Gap between filled and empty levels and distance to the site's neighbours for a set of point defects in crystals that contain vanadium

Listed here are 11 point defects in crystals that contain vanadium with their gap between filled and empty levels and distance to the site's neighbours, each obtained from an r2SCAN calculation in the unnamed plane-wave code.

```
crystal    crystal structure                      defect  gap between filled and empty levels (eV)  mean distance to neighbours (Å)
CaV2O6                  C2/m  Sn-doped, cell of 27 atoms                                      1.15                           2.0025
VAg3O4                  C2/c  Cl-doped, cell of 32 atoms                                      0.00                           2.2673
BiVO4               I4_1/amd                       25% W                                      0.00                           1.7761
LaVO4                 P2_1/c  Ti-doped, cell of 24 atoms                                      0.91                           1.8263
Ta2VO6              P4_2/mnm  Bi-doped, cell of 36 atoms                                      0.00                           2.2835
TaVO5                 P2_1/m                        5% N                                      0.57                           1.6620
V2O5                    Pmmn  Zr-doped, cell of 28 atoms                                      1.43                           2.0696
Mg2V2O7                 C2/m   F-doped, cell of 33 atoms                                      0.61                           1.9576
TaNb2VO10               Amm2                    12.5% Ti                                      0.12                           1.8786
TaNbV2O10                 Pm                        5% N                                      0.56                           1.6677
YVO4                  I4_1/a  Ti-doped, cell of 24 atoms                                      0.00                           1.8312
```

No clear connection between gap between filled and empty levels and distance to the site's neighbours appears in these results.